## Table of formation energy, shear modulus and bulk modulus: crystals that contain silver

For 10 crystals that contain silver, the formation energy, shear modulus and bulk modulus below were computed with SevenNet-l3i5 using SevenNet. Mean atomic mass comes from the formula, not from the calculations.

| crystal | formation energy (eV/atom) | shear modulus (GPa) | mean atomic mass (u) | bulk modulus (GPa) |
|---|---|---|---|---|
| NiCu8Ag6Pt (Pm) | 0.0727 | 32.2 | 88 | 123.96 |
| Al4CuAg (P4/mmm) | 0.0389 | 26.7 | 47 | 84.81 |
| Al3GaAg4O8 (R-3m) | −1.7752 | 50.9 | 44 | 152.15 |
| CoAgSb4 (P2_1/c) | −0.0645 | 16.1 | 109 | 71.53 |
| Ca2AgGe (P4/mmm) | −0.4707 | 17.4 | 65 | 43.35 |
| Cu3Ag3Sn2 (Pmm2) | 0.0521 | 16.1 | 94 | 90.34 |
| CoCu4Ag (Pm) | 0.1403 | 41.1 | 70 | 142.46 |
| InCu2Ag (Pm) | 0.0156 | 19.0 | 87 | 99.01 |
| Mg4AgAu3 (Im-3m) | −0.5211 | 10.2 | 100 | 78.14 |
| NaAgSe (P4/nmm) | −0.5464 | 10.2 | 70 | 35.14 |

The highest bulk modulus belongs to Al3GaAg4O8 (152.15 GPa), the lowest to NaAgSe (35.14 GPa). In most pairs of crystals, the one with the higher shear modulus also has the higher bulk modulus. Compare Ca2AgGe and Mg4AgAu3: the shear modulus is 17.4 GPa against 10.2 GPa, so higher for Ca2AgGe, but the bulk modulus of Ca2AgGe, 43.35 GPa, is lower than the 78.14 GPa of Mg4AgAu3.